Crystals that contain titanium and their calculated volume per atom and density

Calculated values of the volume per atom and density are reported for 16 crystals that contain titanium. VASP 6.6.1 was used throughout, with PBEsol as the method. The mean atomic mass was obtained from the formula and not from the calculations.

```
crystal             structure  mean atomic mass (u)  volume per atom (Å³)  density (g/cm³)
TiO2                   P6_3mc                    27                 12.16             3.63
MgTiCl6                    C2                    36                 25.14             2.35
Sr8ZrTi7O24                P1                    38                 12.11             5.18
TiAu                     Pmma                   122                 16.19            12.56
CaTiO3       cubic perovskite                    27                 11.35             3.98
TiAu                CsCl type                   122                 16.65            12.21
TiSi                    P-3m1                    38                 14.67             4.30
TiAl                CsCl type                    37                 15.73             3.95
Ti2AlN               P6_3/mmc                    34                 12.87             4.41
TiTe                NiAs type                    88                 20.83             6.99
TiIN                     Pmmn                    63                 20.69             5.05
TiNi                CsCl type                    53                 13.11             6.75
TiAl                     Cmmm                    37                 15.72             3.95
TiO               zinc blende                    32                 12.04             4.40
TiPd                     Pmma                    77                 15.08             8.49
Ti2CS                P6_3/mmc                    35                 12.10             4.80
```

The smallest volume per atom is obtained for CaTiO3, with 11.35 Å³, and the largest for MgTiCl6, with 25.14 Å³. On the whole, crystals with a higher mean atomic mass are found to have a larger volume per atom.

Contrary to this tendency, TiPd has a higher mean atomic mass than MgTiCl6 (77 u against 36 u), while its volume per atom is smaller (15.08 Å³ against 25.14 Å³). When the crystals are grouped, the 4 that contain oxygen show a mean volume per atom of 11.91 Å³, while the remainder show 16.57 Å³.